## Calculated minimum direct gaps of crystals that contain oxygen

Calculations with PBEsol in CP2K give the minimum direct gaps for the 18 crystals that contain oxygen in the table below. We did not relax the structures with the same method: that step had already been done with r2SCAN. The mean atomic mass is fixed by the composition, so it is given here without any calculation.

| crystal | minimum direct gap (eV) | mean atomic mass (u) |
|---|---|---|
| HfSnPb2O6 (P4/mmm) | 2.31 | 80.8 |
| HfTiPb2O6 (P4/mmm) | 1.50 | 73.7 |
| SrHf2SnO6 (P4/mmm) | 3.05 | 65.9 |
| SrHfO3 (Cmcm) | 4.03 | 62.8 |
| Sr3Ta2O8 (R-3m) | 4.02 | 57.9 |
| LaNbSn2O6 (R-3) | 2.36 | 56.5 |
| Ba3GaPO7 (P6_3mc) | 3.25 | 52.1 |
| BaSrZr2O6 (Pmm2) | 3.46 | 50.3 |
| K2WSnO6 (Fm-3m) | 2.78 | 47.7 |
| ZrHfGe2O8 (Pm) | 3.95 | 45.2 |
| LaAlO3 (R-3c) | 3.74 | 42.8 |
| Li2HfTeO6 (R3) | 3.64 | 41.6 |
| Ga2O3 (Pbcn) | 2.47 | 37.5 |
| Ga2O3 (R-3c) | 2.91 | 37.5 |
| TiGeO4 (I-4m2) | 2.54 | 30.7 |
| ZnCdSi4O10 (Amm2) | 3.31 | 28.1 |
| NaSrCO3F (P-6m2) | 3.49 | 27.1 |
| Ti2SiGeO8 (I-4) | 2.59 | 27.0 |

The minimum direct gap is largest for SrHfO3, at 4.03 eV, and smallest for HfTiPb2O6, at 1.50 eV. We find no clear connection between the mean atomic mass and the minimum direct gap of these crystals. The mean minimum direct gap is 2.21 eV for the 3 crystals that contain titanium and 3.25 eV for all the others.